## Selected crystals that contain lead: calculated Young's modulus and density

The 12 crystals that contain lead below are listed with their Young's modulus and density, computed by PET-MAD-S 1.6 in UPET. Mean atomic mass: computed from the formula, independent of the calculations.

\begin{tabular}{lrrr}
\hline
crystal & Young's modulus (GPa) & mean atomic mass (u) & density (g/cm³) \\
\hline
GeSn2Pb (R3m) & 48 & 129.3 & 6.3 \\
Ge4SnPb3 (P3m1) & 56 & 128.9 & 6.8 \\
CdPbSe2 (R-3m) & 63 & 119.4 & 7.6 \\
CdSnPbSe3 (P3m1) & 56 & 112.5 & 7.0 \\
Cs2Pb2Br3Cl3 (Pmmm) & 24 & 102.6 & 4.3 \\
CaAl4PbTe8 (P422) & 35 & 98.3 & 5.1 \\
MgPb2SeS2 (P3m1) & 75 & 97.0 & 6.6 \\
Si6GePb3 (R3m) & 78 & 86.3 & 5.5 \\
PbF2 (fluorite) & 68 & 81.7 & 7.8 \\
GePbC2 (P3m1) & 213 & 76.0 & 8.3 \\
SnPbO3 (cubic perovskite) & 225 & 74.8 & 9.1 \\
CaAl4PbS8 (P422) & 63 & 43.7 & 3.2 \\
\hline
\end{tabular}

Extremes of Young's modulus: maximum 225 GPa (SnPbO3), minimum 24 GPa (Cs2Pb2Br3Cl3). Crystals with a higher Young's modulus tend to have a lower mean atomic mass. Counter to this, Si6GePb3 combines a higher Young's modulus than CaAl4PbS8 (78 GPa against 63 GPa) with a higher mean atomic mass (86.3 u against 43.7 u).